## Volume per atom and density of crystals that contain silicon

I calculated the volume per atom and density of 15 crystals that contain silicon with PBE, using the unnamed plane-wave code, and collected the results in the table below. The mean atomic mass follows from the chemical formula alone, so it is not a computed result.

| crystal | structure | volume per atom (Å³) | mean atomic mass (u) | density (g/cm³) |
|---|---|---|---|---|
| WSi2 | P4mm | 13.67 | 80.00 | 9.7 |
| Co3Ru2Si5 | P4/mmm | 11.57 | 51.94 | 7.5 |
| WSi4B | P6/mmm | 13.27 | 51.16 | 6.4 |
| NiSi | Pnma | 12.22 | 43.39 | 5.9 |
| Si2Ge3 | P-6m2 | 17.62 | 54.81 | 5.2 |
| SiTeS | P4/mmm | 21.78 | 62.58 | 4.8 |
| Si6Sn | P6/m | 17.38 | 41.03 | 3.9 |
| Si5Ge | P6/mmm | 15.59 | 35.51 | 3.8 |
| HfBe2Si2 | P4/mmm | 25.46 | 50.54 | 3.3 |
| Si4N | R3m | 13.91 | 25.27 | 3.0 |
| Si4Ge | I4_1/a | 21.02 | 36.99 | 2.9 |
| Si2Br3 | P6/mmm | 35.25 | 59.18 | 2.8 |
| SiB5 | P6/mmm | 8.23 | 13.69 | 2.8 |
| SiGeO4 | P4_2/mnm | 19.75 | 27.45 | 2.3 |
| Mg2Si3 | C2/m | 19.33 | 26.57 | 2.3 |

Most crystals with a higher density also come out with a higher mean atomic mass. Compare Si6Sn with Si2Br3. With 3.9 g/cm³ against 2.8 g/cm³, Si6Sn has a higher density, yet its mean atomic mass of 41.03 u is lower than the 59.18 u of Si2Br3. Its atoms taking up more room (35.25 Å³ per atom against 17.38 Å³ for Si6Sn) is what makes Si2Br3 the less dense crystal, even with its heavier atoms. Density is simply the mean atomic mass divided by the volume per atom.